### The densities of states near the Fermi level of crystals of space group P-6m2 from calculation

We calculated the densities of states near the Fermi level of 12 crystals of space group P-6m2 with PBE in GPAW and list the results below. Geometries come from a separate, earlier relaxation with PBEsol. The mean atomic mass requires no calculation, since the formula alone fixes it.

```
crystal    mean atomic mass (u)  DOS within 0.2 eV of the Fermi level (states/eV per atom)
Ti4AlBiC2                 56.43                                                       0.44
Al3Ni                     34.91                                                       0.42
Hf2TaN3                   96.66                                                       0.58
Ti2P4Te                   49.60                                                       0.49
Al5CuRu4                  60.27                                                       0.49
ZnCr4GeC2                 46.25                                                       0.82
Ta2AsP                   116.95                                                       0.15
Al7Cu                     31.55                                                       0.43
LuMg6Hf                   62.41                                                       0.62
Mn3Fe3Sn2                 71.22                                                       0.74
ScAl2Sb3                  77.37                                                       0.45
Ga3InC3                   51.43                                                       0.28
```

At the top of the density of states near the Fermi level scale stands ZnCr4GeC2 with 0.82 states/eV per atom, at the bottom Ta2AsP with 0.15 states/eV per atom. Knowing the mean atomic mass of a crystal in this set says little about its density of states near the Fermi level.